# Maximum atomic spin moment and density of states near the Fermi level across crystals of three elements

Here are maximum atomic spin moment and density of states near the Fermi level for 12 crystals of three elements. None of these are measured. They were calculated with PBE in GPAW 26.7.0. These calculations start from structures relaxed with PBEsol. The mean atomic mass does not depend on the method. It follows from the formula.

| crystal | structure | mean atomic mass (u) | max. spin moment of an atom (μB) | DOS within 0.2 eV of the Fermi level (states/eV per atom) |
|---|---|---|---|---|
| VBiSe4 | Cmmm | 95.97 | 1.081 | 0.731 |
| Co2NiIr | P2_1/m | 92.19 | 1.686 | 1.250 |
| Ga3Co2Ir | P4/mmm | 86.54 | 0.347 | 0.389 |
| FeCoPd | Imm2 | 73.73 | 2.754 | 1.060 |
| CrCoBr4 | Cmmm | 71.76 | 3.016 | 0.723 |
| VPbO3 | P4mm | 61.23 | 0.948 | 0.268 |
| CrFeGe | P6_3/mmc | 60.16 | 1.946 | 0.809 |
| CrAlCo2 | Heusler | 49.21 | 1.444 | 0.910 |
| SrRuO3 | I4/mcm | 47.34 | 1.209 | 0.466 |
| SrFeO2 | P4/mmm | 43.87 | 2.705 | 0.483 |
| VCdO3 | P4mm | 42.27 | 0.642 | 0.468 |
| FeNi3B4 | Cm | 34.40 | 0.464 | 0.376 |

- CrCoBr4 has the largest maximum atomic spin moment, at 3.016 μB. Ga3Co2Ir has the smallest, at 0.347 μB.
- Sort the crystals by maximum atomic spin moment. The density of states near the Fermi level then mostly rises along the list. So a larger maximum atomic spin moment tends to go with a higher density of states near the Fermi level.
- The tendency does not hold for CrCoBr4 and Co2NiIr. The maximum atomic spin moment is 3.016 μB for CrCoBr4 and 1.686 μB for Co2NiIr. The density of states near the Fermi level is 0.723 states/eV per atom for CrCoBr4 and 1.250 states/eV per atom for Co2NiIr, so lower for CrCoBr4.
- Compare FeCoPd and SrFeO2. The maximum atomic spin moment is almost equal (2.754 μB, 2.705 μB). The density of states near the Fermi level is not (1.060 states/eV per atom, 0.483 states/eV per atom).